Calculated density and minimum optical phonon frequency (method PET-OMAD-S, code UPET 0.3.1) are tabulated for 10 crystals of space group I-42d. Mean atomic masses are taken from the chemical formula, not calculated.

```
crystal,density (g/cm³),mean atomic mass (u),min. optical phonon at Γ (cm⁻¹)
YGaN2,5.920,46.7,177.01
LiGaS2,2.969,35.2,112.58
CuPN2,5.383,30.6,111.52
MgSiAs2,3.591,50.6,66.24
MgGeAs2,4.158,61.7,60.95
GaAgO2,6.499,52.4,56.65
MgSnAs2,4.409,73.2,56.45
ZnGeSb2,5.637,95.4,50.40
AlAgS2,3.992,49.7,35.30
SiSnAs2,5.149,74.2,34.21
```

Minimum optical phonon frequency and mean atomic mass mostly move in opposite directions in this set. Compare MgGeAs2 and AlAgS2: minimum optical phonon frequency 60.95 cm⁻¹ and 35.30 cm⁻¹, mean atomic mass 61.7 u and 49.7 u. Despite the higher minimum optical phonon frequency, MgGeAs2 has the higher mean atomic mass.